Calculated maximum gap near the Fermi level and defect formation energy for point defects in crystals that contain magnesium

The table lists maximum gap near the Fermi level and defect formation energy for 9 point defects in crystals that contain magnesium, calculated with PBE in Quantum ESPRESSO.

| crystal | crystal structure | defect | max. gap near the Fermi level (eV) | defect formation energy (eV) |
|---|---|---|---|---|
| Mg5Zn2O7 | C2/m | H interstitial, cell of 43 atoms | 2.662 | 2.87 |
| MgAlGaO4 | Imma | Ga vacancy, cell of 27 atoms | 3.362 | 8.70 |
| MgCdSn2O6 | R3 | O interstitial, cell of 41 atoms | 1.347 | 1.82 |
| MgZnF4 | Cmmm | Zn vacancy, −2% biaxial strain in the (001) plane, cell of 23 atoms | 5.443 | 8.44 |
| MgGeN2 | R-3m | H interstitial, cell of 29 atoms | 2.072 | 2.54 |
| MgZnO2 | R-3m | Zn vacancy, cell of 31 atoms | 2.331 | 4.59 |
| Mg3Zn5O8 | Pm | Mg-on-Zn antisite (site 2 of 5), cell of 32 atoms | 1.724 | -2.42 |
| MgHgS2 | R3m | Mg-on-Hg antisite, cell of 28 atoms | 0.951 | -2.64 |
| MgZnTeSe | P3m1 | Te interstitial, cell of 37 atoms | 0.666 | 1.26 |

The maximum gap near the Fermi level ranges from 0.666 eV for the Te interstitial in MgZnTeSe to 5.443 eV for the Zn vacancy in MgZnF4. There is a general tendency for a higher defect formation energy to go with a larger maximum gap near the Fermi level. The tendency does not hold for the Ga vacancy in MgAlGaO4 and the Zn vacancy in MgZnF4. Although the defect formation energy of the Ga vacancy in MgAlGaO4 is higher (8.70 eV compared with 8.44 eV), its maximum gap near the Fermi level of 3.362 eV is smaller than the 5.443 eV of the Zn vacancy in MgZnF4.

All defects considered here are neutral. Their energies refer to atoms exchanged with the pure elements.